The table lists the volume per atom, formation energy, density and net spin moment per atom of 8 crystals of space group Fmm2. All values were calculated with PBEsol in VASP 6.6.1.

| crystal | volume per atom (Å³) | formation energy (eV/atom) | density (g/cm³) | net moment per atom (μB) |
|---|---|---|---|---|
| Fe3CoNi | 10.9 | 0.0186 | 8.686 | 2.0 |
| Fe2Co3Ni2Pt | 11.2 | -0.0260 | 11.104 | 1.4 |
| Li2VSe2 | 20.0 | -0.7274 | 3.700 | 0.6 |
| Li2VS2 | 16.5 | -0.9092 | 2.592 | 0.4 |
| La3Fe4Ru4B6 | 12.8 | -0.3813 | 8.497 | 0.2 |
| CoNi2PtB2 | 9.4 | -0.2469 | 11.576 | 0.1 |
| La3Fe4Ir4B6 | 12.8 | -0.5383 | 11.210 | 0.1 |
| FeAg2SnS4 | 21.8 | -0.2483 | 4.935 | 0.0 |

The highest formation energy belongs to Fe3CoNi, at 0.0186 eV/atom. The lowest formation energy belongs to Li2VS2, at -0.9092 eV/atom. The formation energy and the volume per atom tend to move in opposite directions. A higher formation energy usually comes with a smaller volume per atom.

Compare FeAg2SnS4 and Li2VS2. The formation energy of FeAg2SnS4 is higher: -0.2483 eV/atom against -0.9092 eV/atom. But its volume per atom is larger: 21.8 Å³ against 16.5 Å³. A close formation energy does not imply a close volume per atom. For CoNi2PtB2 the values are -0.2469 eV/atom and 9.4 Å³. For FeAg2SnS4 they are -0.2483 eV/atom and 21.8 Å³. The mean formation energy is -0.0848 eV/atom for the 3 crystals that contain nickel, and -0.5609 eV/atom for the rest.